**The minimum direct gap and effective hole mass of crystals of three elements**

I ran LAK calculations in VASP for 14 crystals of three elements, and the table collects the resulting minimum direct gap and effective hole mass. The structures themselves come from an earlier relaxation with rev-vdW-DF2.

| crystal | structure | minimum direct gap (eV) | hole mass (mₑ) |
|---|---|---|---|
| GeSb2S4 | R3m | 0.30 | 0.362 |
| TiPtS4 | P2/m | 0.86 | 0.600 |
| Ge8Se7S | Pm | 1.09 | 0.372 |
| Sc4GeTe7 | P-3m1 | 1.15 | 0.409 |
| GeSnO2 | P4/nmm | 1.24 | 3.525 |
| WMo3Se8 | P-6m2 | 1.42 | 0.991 |
| Ge3SnS4 | Pm | 1.61 | 0.493 |
| W3Se2S4 | Cm | 1.95 | 0.708 |
| ZnSn3O4 | P4mm | 1.98 | 0.784 |
| SnPbO2 | P4/nmm | 2.00 | 1.687 |
| MgSn3O4 | P4mm | 2.13 | 0.863 |
| GePbO2 | P4mm | 2.51 | 1.566 |
| B5SbN6 | Cm | 3.57 | 1.219 |
| ScB5N6 | Cm | 3.72 | 2.140 |

The largest minimum direct gap in the table belongs to ScB5N6, at 3.72 eV, and the smallest to GeSb2S4, at 0.30 eV. Crystals with a larger effective hole mass mostly turn out to have a larger minimum direct gap as well.

The tendency does not hold for GeSnO2 compared with MgSn3O4. Although the effective hole mass of GeSnO2 is larger (3.525 mₑ against 0.863 mₑ), its minimum direct gap, 1.24 eV, is smaller than the 2.13 eV of MgSn3O4. The 5 crystals that contain sulfur average 1.16 eV in minimum direct gap. The remaining ones average 2.19 eV.